The ionisation energy, electron affinity and minimum direct gap below were calculated for 8 films that contain scandium with HSEsol, using the unnamed code. Structures come from an earlier relaxation with PBEsol.

```
crystal,crystal structure,film,ionisation energy (eV),electron affinity (eV),minimum direct gap (eV)
YScN2(010),C2/m,8.3 Å,3.357,2.200,1.16
Sc3AlN4(010),C2/m,6.2 Å,4.048,1.971,2.29
YSc2N3(001),Immm,9.8 Å,4.186,3.192,1.14
Sc4InN5(110),C2/m,12.1 Å,4.458,2.730,1.73
CuScO2(11-20),P6_3/mmc,6.4 Å,5.018,1.534,3.48
NaLi2Sc3N3Cl3(010),Cm,10.0 Å,5.229,1.766,3.47
ScZnAlO4(11-20),R3m,8.0 Å,6.952,2.228,4.82
BaScIO2(100),Cmcm,6.0 Å,6.992,3.636,3.51
```

The largest minimum direct gap belongs to ScZnAlO4(11-20) at 4.82 eV, the smallest minimum direct gap to YSc2N3(001) at 1.14 eV. In most cases, a crystal with a higher ionisation energy also has a larger minimum direct gap. Compare YSc2N3(001) and YScN2(010): the ionisation energy of YSc2N3(001) is higher (4.186 eV against 3.357 eV), but its minimum direct gap is smaller (1.14 eV against 1.16 eV). The minimum direct gap averages 3.94 eV among the 3 crystals that contain oxygen and 1.96 eV among the rest.